Mean nearest-neighbour distance, effective electron mass and band gap for a set of crystals that contain sodium

For this exercise I calculated the mean nearest-neighbour distance, effective electron mass and band gap of 8 crystals that contain sodium with TPSS, running VASP, and collected the results in the table below. Unlike the other columns, the mean atomic mass needs no calculation beyond the formula.

| crystal | structure | mean nearest-neighbour distance (Å) | mean atomic mass (u) | electron mass (mₑ) | band gap (eV) |
|---|---|---|---|---|---|
| Na2SnCl6 | Fm-3m | 2.6939 | 41.9 | 0.49 | 2.644 |
| NaLiCl2 | P4/mmm | 2.7151 | 25.2 | 0.44 | 5.719 |
| Na4IBr3 | Pm-3m | 3.0844 | 57.3 | 0.32 | 4.226 |
| NaI | rock salt | 3.2543 | 74.9 | 0.28 | 3.897 |
| Na2Mg2SbP | P4mm | 2.8348 | 41.2 | 0.23 | 0.936 |
| CsNaPdI2Br4 | I-4m2 | 2.8550 | 92.9 | 0.17 | 0.540 |
| Na2PtC2 | P-3m1 | 1.9749 | 53.0 | 0.14 | 0.325 |
| NaGeI3 | cubic perovskite | 3.1643 | 95.3 | 0.08 | 0.468 |

Of all entries, NaI has the largest mean nearest-neighbour distance, at 3.2543 Å, and Na2PtC2 the smallest, at 1.9749 Å. As a rule, where the mean nearest-neighbour distance is larger, the mean atomic mass is higher too. Compare NaLiCl2 with Na2PtC2: with mean nearest-neighbour distance values of 2.7151 Å and 1.9749 Å, the mean nearest-neighbour distance of NaLiCl2 is larger. Its mean atomic mass, however, is lower, at 25.2 u against 53.0 u. A similar mean nearest-neighbour distance does not guarantee a similar mean atomic mass. For Na2Mg2SbP I get 2.8348 Å and 41.2 u, for CsNaPdI2Br4 2.8550 Å and 92.9 u.